### Density and mean nearest-neighbour distance in crystals of space group I4/mmm that contain silver, calculated values

The density and mean nearest-neighbour distance shown for these 10 crystals of space group I4/mmm that contain silver come from PBE calculations run in Quantum ESPRESSO 7.5.

```json
[
  {"crystal": "Al3Ag", "density (g/cm³)": 4.6, "mean nearest-neighbour distance (Å)": 2.8845},
  {"crystal": "CaAg2P2", "density (g/cm³)": 5.4, "mean nearest-neighbour distance (Å)": 2.6055},
  {"crystal": "Ti2Ag", "density (g/cm³)": 6.5, "mean nearest-neighbour distance (Å)": 2.8440},
  {"crystal": "Al2Co2Ag", "density (g/cm³)": 6.8, "mean nearest-neighbour distance (Å)": 2.5420},
  {"crystal": "Zr2Ag", "density (g/cm³)": 7.5, "mean nearest-neighbour distance (Å)": 3.0398},
  {"crystal": "CuAgSn", "density (g/cm³)": 8.5, "mean nearest-neighbour distance (Å)": 2.7403},
  {"crystal": "TiAg3", "density (g/cm³)": 8.9, "mean nearest-neighbour distance (Å)": 2.8698},
  {"crystal": "Co4Cu3Ag", "density (g/cm³)": 9.1, "mean nearest-neighbour distance (Å)": 2.5118},
  {"crystal": "Hf2Ag", "density (g/cm³)": 12.4, "mean nearest-neighbour distance (Å)": 3.0211},
  {"crystal": "AgW4", "density (g/cm³)": 17.0, "mean nearest-neighbour distance (Å)": 2.7202}
]
```

Of the crystals listed, AgW4 has the highest density, at 17.0 g/cm³, and Al3Ag the lowest, at 4.6 g/cm³. Sorting the table by density leaves the mean nearest-neighbour distance without a clear pattern.